**Calculated values for crystals of two elements, bulk modulus and elastic constant C13**

The following table gives calculated bulk modulus and elastic constant C13 for 7 crystals of two elements. The calculations used PBEsol and were carried out in VASP.

\begin{tabular}{lrrr}
\hline
crystal & structure & bulk modulus (GPa) & C13 (GPa) \\
\hline
CsN3 & P4/mmm & 18.23 & 10.9 \\
ZnSe & P4\_2/mnm & 59.25 & 45.6 \\
TiGa3 & I4/mmm & 113.76 & 52.9 \\
PdSi2 & I4/mcm & 152.24 & 102.7 \\
Ta2Cu & P4/mmm & 177.49 & 136.3 \\
TaAs & WC type & 188.26 & 155.6 \\
Ta3Be2 & P4/mbm & 196.37 & 150.5 \\
\hline
\end{tabular}

Sorting by elastic constant C13 and by bulk modulus gives broadly similar orders, since crystals with a higher elastic constant C13 tend to have a higher bulk modulus. When TaAs and Ta3Be2 are compared, the tendency is reversed: TaAs has the higher elastic constant C13, 155.6 GPa against 150.5 GPa, yet its bulk modulus is lower, 188.26 GPa against 196.37 GPa. The bulk modulus spans a range from 18.23 GPa for CsN3 up to 196.37 GPa for Ta3Be2.